The following table gives calculated values for 13 point defects in crystals that contain aluminium: the maximum atomic spin moment, substitution energy and maximum gap near the Fermi level, obtained with PBEsol in Quantum ESPRESSO.

```
crystal     crystal structure                                                                 defect  max. spin moment of an atom (μB)  substitution energy (eV)  max. gap near the Fermi level (eV)
AlF3                     R-3c                                             Ni-doped, cell of 32 atoms                              0.81                     8.894                                5.04
LaYAl2O6                  R32                                             Cd-doped, cell of 40 atoms                              0.12                     8.225                                4.45
LaAlO3                   R-3c                                             Cd-doped, cell of 40 atoms                              0.12                     8.486                                4.06
ScAlGaInO6                 R3                                             Mg-doped, cell of 40 atoms                              0.08                    -0.333                                3.37
AlN                  wurtzite                                              C-doped, cell of 36 atoms                              0.33                     5.110                                3.30
LiAlO2                   R-3m  Pb-doped, −0.75% biaxial strain in the (0001) plane, cell of 28 atoms                              0.15                    10.067                                3.07
GaAl3N4                    Pm                                              C-doped, cell of 32 atoms                              0.32                     4.589                                3.00
ScAl2GaN4                P3m1                                             Mg-doped, cell of 32 atoms                              0.21                     3.015                                2.98
ScAlO3                    R32                                             Ge-doped, cell of 40 atoms                              0.20                     5.173                                2.79
SrLaAlO4                 I4mm                                             Pb-doped, cell of 35 atoms                              0.17                     8.757                                2.21
ScAlGa2N4               P-42m                                             Cd-doped, cell of 32 atoms                              0.11                     5.189                                2.16
LiAlS2                    R3m                                             Pb-doped, cell of 28 atoms                              0.21                     2.296                                1.69
Al2O3                     R3m                                              P-doped, cell of 35 atoms                              0.29                     8.523                                1.44
```

No clear connection between the substitution energy and the maximum gap near the Fermi level can be read from this table. A mean substitution energy of 3.115 eV is found for the 4 crystals that contain gallium, against 7.281 eV for the remaining ones. The highest substitution energy belongs to Pb-doped LiAlO2, at 10.067 eV. The lowest substitution energy belongs to Mg-doped ScAlGaInO6, at -0.333 eV. Ni-doped AlF3 and Pb-doped SrLaAlO4 have nearly the same substitution energy (8.894 eV and 8.757 eV), but clearly different values of maximum gap near the Fermi level: 5.04 eV and 2.21 eV. Each defect is neutral, and its energy is counted for atoms exchanged with the pure elements.